We calculated the elastic constant C33, density and longitudinal speed of sound of 9 crystals of four elements with PET-OMat-S in UPET. The table collects the results. Whether every crystal listed can be synthesized is not established by these calculations. Some are known only on paper.

| crystal | structure | C33 (GPa) | density (g/cm³) | longitudinal speed of sound (km/s) |
|---|---|---|---|---|
| MnCdAsCl | R3m | 45.5 | 4.2 | 3.2 |
| AlInCoCu | P4mm | 164.4 | 7.6 | 4.8 |
| Mg6TeSe4S | P3m1 | 74.5 | 3.1 | 4.5 |
| Nb3Co2NiSi3 | P3m1 | 259.9 | 6.5 | 6.1 |
| WMoSi2Ge2 | P4mm | 391.1 | 9.2 | 6.3 |
| Sn8Te4SeS3 | R-3m | 56.2 | 5.8 | 3.6 |
| HfAl2W3C2 | P3m1 | 283.6 | 11.9 | 5.2 |
| ZnInAsTe | R3m | 86.5 | 5.4 | 3.7 |
| GaInBiAs | R3m | 83.4 | 6.2 | 3.4 |

- Crystals with a higher elastic constant C33 tend to have a higher longitudinal speed of sound.
- One exception is HfAl2W3C2, whose elastic constant C33 (283.6 GPa) is higher than that of Nb3Co2NiSi3 (259.9 GPa) while its longitudinal speed of sound (5.2 km/s) is lower than that of Nb3Co2NiSi3 (6.1 km/s).
- Of all entries, WMoSi2Ge2 has the highest elastic constant C33 and MnCdAsCl the lowest elastic constant C33, with 391.1 GPa and 45.5 GPa.
- The 3 crystals that contain arsenic have a mean elastic constant C33 of 71.8 GPa, the others one of 205.0 GPa.